# Values of maximum zone-centre phonon frequency without LO shift, lattice parameter a, transverse speed of sound and longitudinal speed of sound in crystals of space group P-4m2 that contain nickel

We computed the maximum zone-centre phonon frequency without LO shift, lattice parameter a, transverse speed of sound and longitudinal speed of sound of 15 crystals of space group P-4m2 that contain nickel at the MACE-MPA-0 level in MACE, and the table gathers the values.

```
crystal,"max. phonon at Γ, no LO shift (cm⁻¹)",a (Å),transverse speed of sound (km/s),longitudinal speed of sound (km/s)
V2CoNiSi2,355.75,3.866,3.56,7.07
CrFe2Co2Ni7,261.70,3.561,3.55,6.37
TiFe2Co2Ni7,264.87,3.598,3.48,6.34
Co4Ni3Mo,236.56,3.568,3.50,6.28
FeCo4Ni3,246.70,3.543,3.40,6.16
Fe2Co2Ni7Cu,259.02,3.557,3.33,6.09
Mn2Co3Ni3,256.33,3.578,3.44,6.07
Fe2Co3Ni3,247.97,3.574,3.19,5.88
FeCo2Ni4Pt,241.57,3.615,3.10,5.71
FeCo3Ni3Pt,236.05,3.629,3.07,5.62
Co3Ni3CuPt,246.14,3.628,3.09,5.61
Mn2Ni3Pd3,229.66,3.757,2.72,5.16
TiFeNi3Pt3,236.63,3.781,2.71,5.14
CrFeNi3Pt3,238.99,3.748,2.60,4.97
Mn2Ni3Au3,227.70,3.846,2.04,4.16
```

Looking at the maximum zone-centre phonon frequency without LO shift, the largest value belongs to V2CoNiSi2 (355.75 cm⁻¹) and the smallest to Mn2Ni3Au3 (227.70 cm⁻¹). The longitudinal speed of sound and the maximum zone-centre phonon frequency without LO shift largely go together in this set: a higher longitudinal speed of sound usually comes with a higher maximum zone-centre phonon frequency without LO shift. One exception is given by Co4Ni3Mo and Fe2Co3Ni3: the longitudinal speed of sound is higher for Co4Ni3Mo (6.28 km/s) than for Fe2Co3Ni3 (5.88 km/s), while the maximum zone-centre phonon frequency without LO shift is lower for Co4Ni3Mo (236.56 cm⁻¹) than for Fe2Co3Ni3 (247.97 cm⁻¹).